### Shear modulus, elastic constant C44 and volume per atom of crystals that contain selenium

For 8 crystals that contain selenium, the shear modulus, elastic constant C44 and volume per atom were calculated with rVV10 using VASP. The results are given in the table.

```
crystal	shear modulus (GPa)	C44 (GPa)	volume per atom (Å³)
Si2SeS3 (P-3m1)	27.65	9.5	19.614
WMoSe2S2 (P-6m2)	34.74	14.0	19.957
WMoSe4 (P-6m2)	32.14	14.1	21.474
Ga4TeSeS2 (P3m1)	17.79	9.4	25.455
SnSe2 (CdI2 type)	16.40	9.0	27.137
Ga4TeSe3 (P3m1)	15.78	7.9	27.323
MgSc2Se4 (R-3m)	8.65	5.7	28.065
Hf3Te5Se (R3)	19.06	12.3	30.814
```

Of the crystals in the table, Hf3Te5Se has the largest volume per atom (30.814 Å³) and Si2SeS3 the smallest volume per atom (19.614 Å³). For most pairs of crystals in the table, the one with the larger volume per atom has the lower shear modulus.

Although the volume per atom of Hf3Te5Se (30.814 Å³) is larger than that of SnSe2 (27.137 Å³), the shear modulus of Hf3Te5Se (19.06 GPa) is higher than that of SnSe2 (16.40 GPa). The mean volume per atom is 21.675 Å³ over the 3 entries that contain sulfur and 26.963 Å³ over all other entries.